### Crystals of space group Cm and their mean nearest-neighbour distance, band gap, density and formation energy

The table below lists the mean nearest-neighbour distance, band gap, density and formation energy of 14 crystals of space group Cm, calculated with r2SCAN in VASP.

| crystal | mean nearest-neighbour distance (Å) | band gap (eV) | density (g/cm³) | formation energy (eV/atom) |
|---|---|---|---|---|
| AlGa3In2Sb2As4 | 2.53 | 0.3 | 5.25 | -0.3517 |
| Pd6Pt2SiGe7 | 2.48 | 0.0 | 10.12 | -0.4632 |
| Si5Sn3 | 2.48 | 0.0 | 4.10 | 0.2253 |
| AlGaIn2P4 | 2.41 | 1.7 | 4.09 | -0.4869 |
| Zn5PbSe3S3 | 2.40 | 1.4 | 5.15 | -0.7729 |
| Hf3W3C5 | 2.13 | 0.0 | 14.21 | -0.5796 |
| ZrHfN2O | 2.13 | 2.2 | 8.71 | -2.4686 |
| Al3GaIn2As3N3 | 2.08 | 0.0 | 4.98 | -0.4142 |
| YGaIn4N6 | 2.08 | 1.0 | 6.37 | -0.4655 |
| Si5Ge3SnC3 | 2.04 | 0.0 | 4.47 | 0.2583 |
| LuScTa2O8 | 1.95 | 4.2 | 6.86 | -3.4719 |
| Mg2SiSnO6 | 1.83 | 2.8 | 4.18 | -2.5561 |
| Ge5C7 | 1.78 | 0.0 | 5.54 | 0.9951 |
| AlB3As2N2 | 1.78 | 0.4 | 4.49 | -0.2640 |

- Averaged over the 3 crystals that contain oxygen, the band gap is 3.1 eV, compared with 0.4 eV for the rest.
- On the whole, the formation energy runs against the band gap, with a larger band gap usually accompanied by a lower formation energy.
- One case against the tendency: AlB3As2N2, with a larger band gap than Hf3W3C5 (0.4 eV against 0.0 eV), has a formation energy of -0.2640 eV/atom, which is higher than the -0.5796 eV/atom of Hf3W3C5.